This table holds calculated Fermi velocity, net spin moment per atom and lattice parameter a for 13 crystals with the rock-salt structure. The method is PBEsol, and the program is VASP.

```
crystal  mean Fermi velocity (×10⁵ m/s)  net moment per atom (μB)  a (Å)
TbS                               0.653                       2.8  5.472
DyAs                              0.253                       2.5  5.729
CeSb                              0.715                       0.4  6.256
PrN                               0.622                       0.9  4.975
PrO                               0.959                       1.1  4.914
VS                                2.976                       0.8  4.817
HoN                               0.583                       2.0  4.780
TmAs                              0.834                       0.8  5.712
FeSi                              2.487                       0.5  4.643
CeTe                              1.000                       0.4  6.233
HoAs                              0.303                       1.9  5.725
TbTe                              0.751                       2.8  6.148
ErAs                              0.699                       1.4  5.719
```

The largest lattice parameter a belongs to CeSb (6.256 Å), the smallest to FeSi (4.643 Å). Sorting by Fermi velocity leaves the lattice parameter a without a clear pattern.